## Table of densities for crystals that contain oxygen

The following 9 crystals that contain oxygen are shown with densities. The calculations used SevenNet-0 and were run in SevenNet. The mean atomic mass was not calculated with the other values. It is taken from the formula.

| crystal | structure | density (g/cm³) | mean atomic mass (u) |
|---|---|---|---|
| Cd4SiSnO8 | P2/m | 6.96 | 51.7 |
| RbLaO2 | R-3m | 5.31 | 64.1 |
| CoSO4 | Cmcm | 3.72 | 25.8 |
| LaLuSc2O6 | I-42m | 6.48 | 50.0 |
| Cr2CuO4 | spinel | 5.10 | 33.1 |
| Li3Co2CuO6 | C2/m | 4.84 | 24.9 |
| BaSn2PbO6 | I-42m | 7.84 | 67.8 |
| Hf3SnO8 | Pmm2 | 9.40 | 65.2 |
| AlIn3O6 | R32 | 6.44 | 46.7 |

In general, the higher the density, the higher the mean atomic mass. Compare LaLuSc2O6 and RbLaO2. The density is higher for LaLuSc2O6 (6.48 g/cm³) than for RbLaO2 (5.31 g/cm³). The mean atomic mass is lower for LaLuSc2O6 (50.0 u) than for RbLaO2 (64.1 u). Density is mean atomic mass over volume per atom. The atoms of RbLaO2 are heavier than those of LaLuSc2O6. But the volume per atom is 20.03 Å³, against 12.81 Å³. So RbLaO2 is the less dense of the two. Crystals that contain tin, 3 of them, have a mean density of 8.07 g/cm³. The remaining ones have a mean of 5.32 g/cm³.